### Computed density and volume per atom in crystals of three elements

Calculations with OFR2, performed in VASP, provide the density and volume per atom of the 16 crystals of three elements gathered in the following table.

```json
[
  {"crystal": "ScB3N4 (Amm2)", "density (g/cm³)": 3.4, "volume per atom (Å³)": 8.15},
  {"crystal": "VMo7C4 (P3m1)", "density (g/cm³)": 8.7, "volume per atom (Å³)": 12.20},
  {"crystal": "KNbO3 (Amm2)", "density (g/cm³)": 4.6, "volume per atom (Å³)": 12.88},
  {"crystal": "V2InN (P6_3/mmc)", "density (g/cm³)": 7.4, "volume per atom (Å³)": 12.91},
  {"crystal": "GaInN2 (Pmc2_1)", "density (g/cm³)": 6.6, "volume per atom (Å³)": 13.34},
  {"crystal": "NiPtSi2 (Pmn2_1)", "density (g/cm³)": 9.5, "volume per atom (Å³)": 13.52},
  {"crystal": "ZrSO (P4/nmm)", "density (g/cm³)": 5.7, "volume per atom (Å³)": 13.56},
  {"crystal": "Hf2Al3Ni (R-3m)", "density (g/cm³)": 8.7, "volume per atom (Å³)": 15.86},
  {"crystal": "Hf2NbN (Cmmm)", "density (g/cm³)": 12.0, "volume per atom (Å³)": 16.11},
  {"crystal": "AgGaS2 (P3m1)", "density (g/cm³)": 5.4, "volume per atom (Å³)": 18.49},
  {"crystal": "Zr2TiAl (P4/mmm)", "density (g/cm³)": 5.5, "volume per atom (Å³)": 19.54},
  {"crystal": "HfAlAu (half-Heusler)", "density (g/cm³)": 11.2, "volume per atom (Å³)": 19.93},
  {"crystal": "Cu3SbSe4 (I-42m)", "density (g/cm³)": 5.9, "volume per atom (Å³)": 22.26},
  {"crystal": "InAgSe2 (I-42d)", "density (g/cm³)": 5.8, "volume per atom (Å³)": 27.42},
  {"crystal": "Al3GaSb4 (R3m)", "density (g/cm³)": 4.6, "volume per atom (Å³)": 28.87},
  {"crystal": "Lu2SnTe (I-42d)", "density (g/cm³)": 6.5, "volume per atom (Å³)": 38.08}
]
```

There is no evident connection here between the volume per atom and the density. Density can be written as the mean atomic mass divided by the volume per atom. Expressing these in u and Å³ respectively, one multiplies by 1.6605 to obtain g/cm³.